This table collects the band gap and lattice parameter a of 8 crystals of space group Fmm2 that contain arsenic. The values come from PBEsol calculations carried out in GPAW.

```
crystal      band gap (eV)   a (Å)
Rb2KAsCl3F3          3.417  8.8928
Na3As2PI2            1.095  8.4264
Al2In2As3P           0.867  8.2197
GaIn3Sb2As2          0.000  8.7360
CuPd5As2P2           0.000  7.6971
Cu5PdAs2P2           0.000  7.5457
Na3As2PCl2           0.000  9.1787
Al2Ga2Bi3As          0.000  8.7247
```

- Within this set, the band gap does not follow the lattice parameter a in any recognizable way.
- Averaged over the 5 crystals that contain phosphorus, the lattice parameter a is 8.2135 Å. The remaining crystals average 8.7845 Å.
- At the two ends of the range in lattice parameter a stand Na3As2PCl2, with 9.1787 Å, and Cu5PdAs2P2, with 7.5457 Å.